Listed below are 12 point defects in crystals that contain fluorine together with their maximum gap near the Fermi level and maximum atomic spin moment. These quantities were computed at the PBEsol level, and GPAW 26.7.0 was used for all calculations.

```
crystal   crystal structure                                                               defect  max. gap near the Fermi level (eV)  max. spin moment of an atom (μB)
KMgF3      cubic perovskite                                          F vacancy, cell of 34 atoms                               5.162                              0.04
AlF3                   Cmcm                            F vacancy (site 1 of 4), cell of 23 atoms                               4.908                              0.10
CaF2               fluorite                                         Ca vacancy, cell of 23 atoms                               7.377                              0.14
CsRbNiF6              F-43m                                           Sr-doped, cell of 36 atoms                               1.449                              0.19
K2Na3F5                R-3m                                     H interstitial, cell of 31 atoms                               2.370                              0.24
PbF2                   Pnma                                                             12.5% In                               2.207                              0.30
CaPbF4                 R-3m   In-doped, −1% biaxial strain in the (0001) plane, cell of 24 atoms                               2.524                              0.33
NaF               rock salt                                     F interstitial, cell of 33 atoms                               4.671                              0.36
KAlF4                P4/mbm                                         Al vacancy, cell of 23 atoms                               5.834                              0.62
NaPF6                   R-3                                          P vacancy, cell of 31 atoms                               5.665                              0.63
MgF2                   Pa-3                                                               25% Cu                               3.758                              0.74
CrF2                 P2_1/c  Ag-doped, −1.2% biaxial strain in the (100) plane, cell of 36 atoms                               0.335                              3.46
```

The maximum gap near the Fermi level ranges from 0.335 eV for Ag-doped CrF2 to 7.377 eV for the Ca vacancy in CaF2. No consistent trend linking the maximum gap near the Fermi level to the maximum atomic spin moment can be identified from the values listed.